For 9 crystals that contain nitrogen, the table gives the Debye temperature, longitudinal speed of sound and Young's modulus. The values come from calculations with MACE-MPA-0, carried out in MACE 0.3.16.

| crystal | structure | elastic Debye temperature (K) | longitudinal speed of sound (km/s) | Young's modulus (GPa) |
|---|---|---|---|---|
| Hf4Ti4CN7 | Amm2 | 588 | 6.898 | 379 |
| Hf6NbVN8 | P2/m | 463 | 5.866 | 309 |
| AlGa5N6 | P31m | 629 | 7.312 | 253 |
| ZrTiCrN3 | Imm2 | 589 | 7.402 | 245 |
| Ta3Nb4VC6N2 | Cm | 438 | 6.451 | 230 |
| LaN | rock salt | 377 | 5.500 | 159 |
| Al3AsN2 | Cmc2_1 | 550 | 7.753 | 153 |
| ScInN2 | Pmn2_1 | 394 | 5.955 | 116 |
| GaIn5As4N2 | P1 | 250 | 4.207 | 70 |

The Young's modulus ranges from 70 GPa for GaIn5As4N2 to 379 GPa for Hf4Ti4CN7. As a rule, a higher Debye temperature goes with a higher Young's modulus, though the rule need not hold for every pair. The tendency does not hold for AlGa5N6 and Hf4Ti4CN7. Although the Debye temperature is higher for AlGa5N6, at 629 K compared with 588 K, its Young's modulus of 253 GPa is lower than the 379 GPa of Hf4Ti4CN7. The comparison of ZrTiCrN3 and Hf6NbVN8 likewise runs against the tendency. ZrTiCrN3 has a Debye temperature of 589 K, which is higher than the 463 K of Hf6NbVN8. Its Young's modulus of 245 GPa is nevertheless lower than the 309 GPa of Hf6NbVN8. The Debye temperature hardly separates Hf4Ti4CN7 (588 K) from ZrTiCrN3 (589 K). The Young's modulus does, with 379 GPa against 245 GPa.